The following table collects calculated values of the lattice parameter c, transverse speed of sound and minimum optical phonon frequency for 17 crystals with the wurtzite structure. Each value was obtained with PBEsol, as implemented in VASP 6.6.1.

```
crystal	c (Å)	transverse speed of sound (km/s)	min. optical phonon at Γ (cm⁻¹)
TaN	6.0611	2.36	79
WN	6.4124	2.33	83
HgSe	7.1041	1.32	20
GaN	5.1836	4.20	138
HgS	6.7944	1.44	25
MgS	6.4181	2.93	85
GeC	5.2948	5.10	149
AgH	5.0524	1.70	56
CuO	5.3512	1.81	67
NbN	5.9698	2.69	98
SiC	5.0505	7.58	253
CuI	6.9030	1.66	38
AlSb	7.1614	2.58	44
BeS	5.6278	5.20	157
LiBr	6.6154	1.43	43
BeSe	5.9713	3.50	95
CuH	4.4839	2.23	92
```

In general, the transverse speed of sound rises with the minimum optical phonon frequency, though not in every case. The tendency does not hold for CuH and AlSb: CuH has the higher minimum optical phonon frequency, 92 cm⁻¹ against 44 cm⁻¹, but a lower transverse speed of sound, 2.23 km/s against 2.58 km/s. The transverse speed of sound ranges from 1.32 km/s for HgSe to 7.58 km/s for SiC.